Below are 9 crystals of space group I4/mmm. Their formation energy, density of states near the Fermi level and volume per atom were calculated with r2SCAN. The program was the unnamed code. Note the difference between the columns. The mean atomic mass follows from the formula, not from the calculations.

\begin{tabular}{lrrrr}
\hline
crystal & formation energy (eV/atom) & DOS within 0.2 eV of the Fermi level (states/eV per atom) & volume per atom (Å³) & mean atomic mass (u) \\
\hline
Hf2Mo & 0.00 & 1.26 & 19.803 & 151.0 \\
Ti2Mo & -0.05 & 1.54 & 16.439 & 63.9 \\
Nb8Sn & -0.05 & 1.08 & 18.461 & 95.8 \\
Au2Pd & -0.09 & 0.27 & 16.755 & 166.8 \\
V2Mo & -0.09 & 1.18 & 13.948 & 65.9 \\
Al4CoNiRu2 & -0.67 & 0.46 & 12.469 & 53.5 \\
HfNi2Si2 & -0.77 & 0.49 & 13.343 & 70.4 \\
YPd2Ge2 & -0.85 & 0.48 & 18.207 & 89.4 \\
Lu2CuO4 & -2.90 & 0.09 & 11.707 & 68.2 \\
\hline
\end{tabular}

No crystal in the table has a density of states near the Fermi level above that of Ti2Mo, which is 1.54 states/eV per atom. No crystal has one below that of Lu2CuO4, which is 0.09 states/eV per atom. The formation energy and the density of states near the Fermi level tend to rise together. There may be exceptions.

An exception is Au2Pd. Its formation energy of -0.09 eV/atom is higher than the -0.77 eV/atom of HfNi2Si2. Its density of states near the Fermi level of 0.27 states/eV per atom is lower than the 0.49 states/eV per atom of HfNi2Si2. Split the table into two groups. The 3 crystals that contain molybdenum have a mean density of states near the Fermi level of 1.33 states/eV per atom. The rest have a mean of 0.48 states/eV per atom.